The lattice parameter a and density of 7 crystals of space group Pm-3m were calculated with B3LYP in VASP and are gathered in the table that follows.

```
crystal  a (Å)  density (g/cm³)
As        2.76             5.89
Ga        2.76             5.51
Sb        3.11             6.69
Ge        2.76             5.75
Nb        2.77             7.27
Au        2.80            14.86
Hf        2.94            11.67
```

The highest density in the set belongs to Au (14.86 g/cm³), and the lowest belongs to Ga (5.51 g/cm³). Sorting the table by lattice parameter a shows the density changing in the same direction in most cases, if not in all. Not every pair follows it, however. For Sb the lattice parameter a is 3.11 Å and for Au it is 2.80 Å, so Sb has the larger lattice parameter a, but its density of 6.69 g/cm³ is lower than the 14.86 g/cm³ found for Au.